We used SIESTA 5.4.2 with PBEsol to calculate the maximum gap near the Fermi level and maximum atomic spin moment of 11 point defects in crystals that contain nitrogen, and the table summarizes what came out. All structures were relaxed with r2SCAN before these calculations.

| crystal | crystal structure | defect | max. gap near the Fermi level (eV) | max. spin moment of an atom (μB) |
|---|---|---|---|---|
| Si3Sn3N8 | P-6 | C-doped, cell of 28 atoms | 0.6 | 0.704 |
| MnCN2 | R-3m | As-doped, cell of 32 atoms | 0.6 | 4.468 |
| Si3N4 | P6_3/m | Cr-doped, cell of 28 atoms | 0.8 | 1.746 |
| Mg2AlIN2 | I-4m2 | N vacancy, cell of 29 atoms | 1.0 | 0.176 |
| KH2N | P2_1/m | N interstitial, cell of 33 atoms | 1.0 | 0.409 |
| SiGeN2O | Cc | N vacancy (next to 2 Ge and 1 Si), cell of 29 atoms | 1.3 | 0.376 |
| Ga2B3N5 | Cm | N vacancy (site 2 of 5), cell of 29 atoms | 1.6 | 0.214 |
| CuBC4N4 | P-43m | Se-doped, cell of 40 atoms | 1.8 | 0.518 |
| Al3B4N7 | R3m | 4.76% C | 2.5 | 0.483 |
| ZnSiN2 | I-42d | Li-doped, cell of 32 atoms | 3.2 | 0.168 |
| BN | zinc blende | Cd-doped, cell of 54 atoms | 3.4 | 0.133 |

The maximum atomic spin moment and the maximum gap near the Fermi level broadly move in opposite directions: a larger maximum atomic spin moment usually comes with a smaller maximum gap near the Fermi level. Al3B4N7 with 4.76% C and the N vacancy in Mg2AlIN2 go against this tendency: with a maximum atomic spin moment of 0.483 μB, Al3B4N7 with 4.76% C exceeds the N vacancy in Mg2AlIN2 (0.176 μB) in this respect, yet its maximum gap near the Fermi level, 2.5 eV, is larger than that of the N vacancy in Mg2AlIN2, 1.0 eV. Averaged over the 4 crystals that contain boron, the maximum gap near the Fermi level is 2.3 eV, whereas the remaining crystals average 1.2 eV.